## Data for sulfur-doped crystals that contain oxygen: gap between filled and empty levels and substitution energy

This table holds calculated gap between filled and empty levels and substitution energy for 11 sulfur-doped crystals that contain oxygen. I ran the calculations in VASP at the r2SCAN level.

| crystal | crystal structure | defect | gap between filled and empty levels (eV) | substitution energy (eV) |
|---|---|---|---|---|
| ZnAl2O4 | spinel | S-doped, cell of 28 atoms | 3.60 | 5.02 |
| Zr2HfTiO8 | I-42m | S-doped, cell of 24 atoms | 2.84 | 4.25 |
| Si3Bi2O9 | P6_3/m | S-doped, cell of 28 atoms | 3.87 | 4.15 |
| LiLa2FeO6 | R-3 | S-doped, cell of 40 atoms | 0.88 | 3.85 |
| YCuO2 | R-3m | S-doped, cell of 52 atoms | 2.94 | 2.95 |
| CdSnO3 | R-3 | S-doped, cell of 40 atoms | 1.38 | 2.86 |
| Cu2GeO4 | I4_1/amd | S-doped, cell of 28 atoms | 0.45 | 2.77 |
| PbO2 | Pbcn | S-doped, cell of 24 atoms | 0.02 | 2.53 |
| Na3ClO | Pm-3m | S-doped, cell of 40 atoms | 0.00 | 2.52 |
| SrBi2O6 | P-31m | S-doped, cell of 27 atoms | 1.05 | 2.04 |
| CaNi4O8 | R-3m | S-doped, cell of 26 atoms | 0.06 | 1.20 |

Of the crystals listed, S-doped Si3Bi2O9 has the largest gap between filled and empty levels (3.87 eV) and S-doped Na3ClO the smallest gap between filled and empty levels (0.00 eV). As a rule, the substitution energy and the gap between filled and empty levels rise together in this table, though not in every case.

I note S-doped LiLa2FeO6 and S-doped CdSnO3 as one departure from the rule. The substitution energy of S-doped LiLa2FeO6 (3.85 eV) is higher than that of S-doped CdSnO3 (2.86 eV), and still its gap between filled and empty levels, 0.88 eV, is smaller than 1.38 eV. The tendency likewise fails for S-doped Cu2GeO4 and S-doped SrBi2O6. With 2.77 eV, S-doped Cu2GeO4 has the higher substitution energy of the two (S-doped SrBi2O6: 2.04 eV), and still its gap between filled and empty levels of 0.45 eV is smaller than the 1.05 eV of S-doped SrBi2O6.

For the neutral defects listed, the energies are relative to the pure elements, with which atoms are exchanged.